## Computed electron affinity and minimum direct gap of sheets that contain germanium

Collected below are the electron affinity and minimum direct gap of 9 sheets that contain germanium, obtained from r2SCAN calculations carried out with VASP. The structures used here are those obtained from a preceding relaxation with rev-vdW-DF2.

```
crystal             form  electron affinity (eV)  minimum direct gap (eV)
Sc2Ge2S5        2 layers                    4.97                     1.15
GeBi2Te4        2 layers                    4.14                     0.85
Sc2Ge2Se5       2 layers                    4.89                     1.06
GeSnS2      single layer                    3.77                     1.69
GeSnS3      single layer                    3.70                     2.15
Ge2SeS          3 layers                    3.56                     1.42
GeSb2Te4        2 layers                    4.18                     0.43
GeSnSb4Te8  single layer                    4.12                     0.88
GeS             2 layers                    3.42                     1.73
```

The largest minimum direct gap in the table, 2.15 eV, belongs to GeSnS3, whereas GeSb2Te4 has the smallest, 0.43 eV. Broadly speaking, minimum direct gap and electron affinity move in opposite directions: the crystals whose minimum direct gap is larger mostly show a smaller electron affinity.

A comparison of Sc2Ge2S5 with GeBi2Te4 runs the other way. With 1.15 eV against 0.85 eV, the minimum direct gap of Sc2Ge2S5 is larger, while its electron affinity, 4.97 eV against 4.14 eV, is larger. Averaged over the 5 crystals that contain sulfur, the minimum direct gap is 1.63 eV, whereas the others average 0.81 eV.